**Band gaps of crystals of space group P3m1 that contain sulfur: calculated values**

We calculated the band gaps of 9 crystals of space group P3m1 that contain sulfur using PBE as implemented in PySCF 2.15.1. The table below collects the values. The atomic positions and cells came from an earlier relaxation with PBEsol. Unlike the other columns, the mean atomic mass required no calculation beyond the formula.

| crystal | mean atomic mass (u) | band gap (eV) |
|---|---|---|
| Sn6Te2Se3S | 103 | 0.000 |
| Ga2Ag2Te2SeS | 90 | 0.000 |
| GaAgTeS | 84 | 0.000 |
| Cd6Te2Se3S | 100 | 0.000 |
| Pb6Te2Se3S | 147 | 0.400 |
| Cd3SeS2 | 80 | 0.661 |
| CdZnS2 | 60 | 1.421 |
| Zn2SeS | 60 | 1.577 |
| Zn5CdS6 | 53 | 1.718 |

Broadly, the crystals with the larger band gaps were those with the lower mean atomic masses. A counterexample came from Pb6Te2Se3S and Ga2Ag2Te2SeS: with 0.400 eV the band gap of Pb6Te2Se3S was larger than the 0.000 eV of Ga2Ag2Te2SeS, but its mean atomic mass of 147 u was higher than 90 u. Among the 3 crystals that contain zinc, the band gap averaged 1.572 eV, against 0.177 eV among the rest.

With PBE, band gaps usually come out smaller than the measured ones. Calculations of this kind did not show whether all of these crystals could actually be made, and some of them existed only on paper.